### Band gaps of crystals of four elements

For 19 crystals of four elements I calculated the band gaps with PBEsol0 in VASP. The results are in the table that follows. Before these calculations, all structures had been relaxed with PBEsol. Unlike the calculated columns, the mean atomic mass needs nothing beyond the formula.

| crystal | structure | band gap (eV) | mean atomic mass (u) |
|---|---|---|---|
| Mg2ZrTiO6 | R3 | 6.32 | 28.37 |
| Li2AlCoO4 | C2/m | 5.19 | 20.47 |
| Li2TaNbO6 | R-3 | 5.00 | 38.37 |
| Sr2ScNbO6 | I4/mmm | 4.91 | 40.91 |
| LiNb2AgO6 | R3 | 4.18 | 39.66 |
| ScZnInO4 | R3m | 4.08 | 41.31 |
| Lu2Y2S3O3 | Pm | 3.84 | 67.19 |
| YAlInN3 | P3m1 | 3.36 | 45.45 |
| Sn2Pb4Sb2O13 | Imm2 | 3.01 | 72.27 |
| KCrAs2S7 | C2 | 2.78 | 42.31 |
| Na2Mg2SbAs | Pmma | 2.31 | 48.55 |
| Mg3HgTe3Se | R3m | 2.17 | 91.91 |
| Sr2TiPbO6 | P4/mmm | 2.07 | 52.63 |
| ScGaAsP | R3m | 2.02 | 55.14 |
| Cs2GeI3Cl3 | R3m | 1.77 | 91.72 |
| CdAg2GeSe4 | I-4 | 1.67 | 89.58 |
| Al2InSb2As | P3m1 | 1.59 | 81.20 |
| CsRbSnI6 | F-43m | 1.31 | 122.05 |
| In6Sb2As3P | P31m | 0.93 | 99.02 |

No crystal in the table exceeds Mg2ZrTiO6 in band gap (6.32 eV), and none falls below In6Sb2As3P (0.93 eV). The data show an inverse link between band gap and mean atomic mass, although some crystals may not follow it. I find that Lu2Y2S3O3 and KCrAs2S7 break the tendency. Lu2Y2S3O3 has the larger band gap (3.84 eV to 2.78 eV), while its mean atomic mass, 67.19 u, is higher than that of KCrAs2S7, 42.31 u.

These results say nothing about whether each crystal can be made. Some of the listed ones exist only on paper.